Elastic constant C44, elastic constant C33 and density for crystals of space group R-3m that contain tungsten

This page gathers elastic constant C44, elastic constant C33 and density for 7 crystals of space group R-3m that contain tungsten. None of these numbers are measured. They come from PET-OMAD-S calculations run in UPET.

```
crystal   C44 (GPa)  C33 (GPa)  density (g/cm³)
NbW4          103.8      400.2           17.163
TiW4           92.8      377.5           16.667
Hf2W3N5       174.2      405.4           15.437
Ru3W           16.2      542.5           14.279
TaWB2         184.6      403.7           14.104
ZrTaW2N4      197.8      417.0           13.776
RuWN2         106.5      471.2           13.390
```

On the whole, a higher elastic constant C33 goes with a lower density in this table. Expect some exceptions. Compare Ru3W with ZrTaW2N4: Ru3W has a higher elastic constant C33 (542.5 GPa versus 417.0 GPa), and still its density of 14.279 g/cm³ is higher than the 13.776 g/cm³ of ZrTaW2N4. Among these crystals, Ru3W has the highest elastic constant C33 (542.5 GPa) and TiW4 the lowest (377.5 GPa).